We run PBEsol calculations in VASP on 6 crystals of space group Fd-3m and collect their electronic permittivity, effective hole mass and lattice parameter a in the table below.

\begin{tabular}{lrrr}
\hline
crystal & electronic relative permittivity & hole mass (mₑ) & a (Å) \\
\hline
Lu2Si2O7 & 4.12 & 1.32 & 9.5197 \\
NaTaO3 & 4.37 & 1.25 & 10.4141 \\
In2Ge2O7 & 4.77 & 1.82 & 9.7659 \\
Lu2Zr2O7 & 4.93 & 1.22 & 10.2979 \\
Lu2Ti2O7 & 6.12 & 1.15 & 9.9180 \\
La2Ti2O7 & 6.20 & 0.65 & 10.3673 \\
\hline
\end{tabular}

In2Ge2O7 has the largest effective hole mass in the table, 1.82 mₑ, and La2Ti2O7 has the smallest, 0.65 mₑ. The table shows a clear tendency. Crystals whose electronic permittivity is higher mostly have an effective hole mass that is smaller.

Take In2Ge2O7 and Lu2Si2O7. The electronic permittivity of In2Ge2O7 is higher, 4.77 against 4.12, but its effective hole mass, 1.82 mₑ, is larger than that of Lu2Si2O7, 1.32 mₑ. The electronic permittivity doesn't separate Lu2Ti2O7 from La2Ti2O7 (6.12 against 6.20), but the effective hole mass does: 1.15 mₑ against 0.65 mₑ.